Below are PBE+U values of density and volume per atom for 8 crystals that contain tin, obtained with VASP 6.6.1. Mean atomic masses derive from the chemical formulas, not from the calculations.

| crystal | mean atomic mass (u) | density (g/cm³) | volume per atom (Å³) |
|---|---|---|---|
| Si2SnCO8 (P-4m2) | 26.24 | 2.491 | 17.488 |
| SnO2 (P6_222) | 50.24 | 3.587 | 23.259 |
| SrTi2SnO6 (P4/mmm) | 39.81 | 5.305 | 12.460 |
| SrZr2SnO6 (P4/mmm) | 48.48 | 5.536 | 14.541 |
| ZrSnO3 (cubic perovskite) | 51.59 | 5.895 | 14.530 |
| MgZnCdSnO4 (Pmmm) | 48.10 | 6.249 | 12.781 |
| Ba2TiSnO6 (Fm-3m) | 53.72 | 6.436 | 13.861 |
| SnO2 (P4_2/nmc) | 50.24 | 7.007 | 11.906 |

Volume per atom and density tend to move in opposite directions across the table. One departure: ZrSnO3 exceeds SrTi2SnO6 in volume per atom (14.530 Å³ against 12.460 Å³), while its density of 5.895 g/cm³ is higher than the 5.305 g/cm³ of SrTi2SnO6. The higher density of ZrSnO3 relative to SrTi2SnO6, despite more volume per atom, follows from its heavier atoms: a mean atomic mass of 51.59 u against 39.81 u. SnO2 (P6_222) has the largest volume per atom (23.259 Å³), SnO2 (P4_2/nmc) the smallest (11.906 Å³).